This brief covers 13 crystals of space group Pmm2 that contain oxygen. The band gaps in the table come from my PBE calculations in CP2K 2026.2. The geometries come from an earlier relaxation with LDA. The column for mean atomic mass is derived from each formula, not computed. Band gaps calculated with PBE are usually smaller than measured ones. I cannot tell from these calculations whether all the crystals listed can be made. Some of them exist only on paper.

```
crystal     band gap (eV)  mean atomic mass (u)
YBiCl2O2             3.62                    67
BaSrZr2O6            3.29                    50
SrCaTiSnO6           3.28                    39
Zr2HfTiO8            2.75                    45
SrTiSnPbO6           2.70                    56
Zr2TiSiO8            2.33                    32
Ta2O5                2.18                    63
Zr2TiGeO8            2.09                    36
NaLaTi2O6            1.97                    35
SrTiSeO2             1.16                    49
CsTiSeO              0.00                    69
LiInTeO              0.00                    66
TiVPb2O6             0.00                    61
```

I find no clear link between the band gap and the mean atomic mass for these crystals.